**Poisson's ratio, longitudinal speed of sound and Young's modulus for a set of crystals that contain germanium**

Listed below are 11 crystals that contain germanium together with their Poisson's ratio, longitudinal speed of sound and Young's modulus, as calculated in MACE at the MACE-MPA-0 level.

| crystal | structure | Poisson's ratio | longitudinal speed of sound (km/s) | Young's modulus (GPa) |
|---|---|---|---|---|
| Hf4TiSiGeSnO16 | Pmmm | 0.28 | 6.7 | 258.1 |
| V6RuGe | Pm-3 | 0.31 | 6.4 | 223.5 |
| Pt3IrSi2Ge2 | Pm | 0.34 | 4.6 | 171.8 |
| CoNiSi2Ge2 | R3m | 0.35 | 5.8 | 132.7 |
| Pd2SiGe | P2_1/m | 0.32 | 4.8 | 132.1 |
| Ge3C | P-4m2 | 0.37 | 5.6 | 102.6 |
| Si5Ge4Sn3 | P31m | 0.29 | 5.0 | 81.9 |
| Ba3Al3Si2Ge | R32 | 0.20 | 4.5 | 75.1 |
| GeSn3C2 | P3m1 | 0.38 | 4.2 | 60.8 |
| LiAgGe | P6_3/mmc | 0.35 | 3.8 | 52.6 |
| GeSnBiSb3Te8 | Pm | 0.38 | 2.7 | 27.6 |

As a general trend, a crystal with a higher longitudinal speed of sound tends to have a higher Young's modulus too. The trend does not hold for Ge3C and Pt3IrSi2Ge2. Although the longitudinal speed of sound of Ge3C is higher (5.6 km/s against 4.6 km/s), its Young's modulus of 102.6 GPa is lower than the 171.8 GPa of Pt3IrSi2Ge2. Of the crystals listed, Hf4TiSiGeSnO16 has the highest Young's modulus (258.1 GPa) and GeSnBiSb3Te8 the lowest (27.6 GPa).